**Calculated effective electron mass, minimum direct gap, effective hole mass and mean nearest-neighbour distance of crystals that contain hafnium**

The following entries cover 9 crystals that contain hafnium. Their effective electron mass, minimum direct gap, effective hole mass and mean nearest-neighbour distance are calculated values, obtained with PBEsol in VASP.

```
crystal         structure  electron mass (mₑ)  minimum direct gap (eV)  hole mass (mₑ)  mean nearest-neighbour distance (Å)
HfGaAu       half-Heusler                 0.4                    0.857            0.74                                 2.68
Ba4ZrHf3S12           P-1                 0.3                    1.046            0.34                                 2.63
ZrHfPb2Se6             Cm                 0.5                    1.364            0.43                                 2.59
Sr3Hf2SnO9         P4/mmm                 0.4                    3.368            1.28                                 2.21
Hf4Hg3SnO12          Im-3                 2.9                    2.657            1.10                                 2.15
Hf3Sn3N8             R-3m                 0.5                    1.872            0.90                                 2.11
ZrHf3O8              P2/m                 0.9                    3.733            1.94                                 2.08
Ca3HfTiO7            I4mm                 0.6                    2.004            1.33                                 2.06
ZrHf2SnO8           I-42m                 0.9                    3.774            1.46                                 2.03
```

- The mean nearest-neighbour distance and the effective hole mass broadly move in opposite directions: where the former is larger, the latter is usually smaller.
- Compared with Hf3Sn3N8, Sr3Hf2SnO9 has the larger mean nearest-neighbour distance (2.21 Å against 2.11 Å) and yet the larger effective hole mass (1.28 mₑ against 0.90 mₑ).
- The mean nearest-neighbour distance is largest for HfGaAu and smallest for ZrHf2SnO8, the two values being 2.68 Å and 2.03 Å.